For 8 crystals that contain indium, the Poisson's ratio, bulk modulus and minimum direct gap were computed at the PBE level in VASP and are listed here.

<table>
<tr><th>crystal</th><th>Poisson's ratio</th><th>bulk modulus (GPa)</th><th>minimum direct gap (eV)</th></tr>
<tr><td>CuInS2 (P6_3/mmc)</td><td>0.39</td><td>57.61</td><td>0.96</td></tr>
<tr><td>Zn2In2O5 (P6_3/mmc)</td><td>0.35</td><td>132.59</td><td>0.72</td></tr>
<tr><td>GaIn2N3 (P-3m1)</td><td>0.31</td><td>171.30</td><td>0.35</td></tr>
<tr><td>InAlN2 (P-4m2)</td><td>0.28</td><td>155.25</td><td>1.03</td></tr>
<tr><td>AlInAs2 (P3m1)</td><td>0.27</td><td>56.81</td><td>0.37</td></tr>
<tr><td>Ga2InN3 (Immm)</td><td>0.25</td><td>184.37</td><td>0.37</td></tr>
<tr><td>YSc2InN4 (I4/mmm)</td><td>0.23</td><td>174.75</td><td>0.70</td></tr>
<tr><td>YSc2InN4 (I-4m2)</td><td>0.22</td><td>175.46</td><td>0.78</td></tr>
</table>

Crystals with a higher Poisson's ratio mostly had a lower bulk modulus, though not in every case. The trend did not hold for Zn2In2O5 and AlInAs2: Zn2In2O5 had the higher Poisson's ratio (0.35, against 0.27 for AlInAs2), but its bulk modulus, 132.59 GPa, was higher than that of AlInAs2, 56.81 GPa. At the top of the range for Poisson's ratio was CuInS2 with 0.39. At the bottom was YSc2InN4 (I-4m2) with 0.22.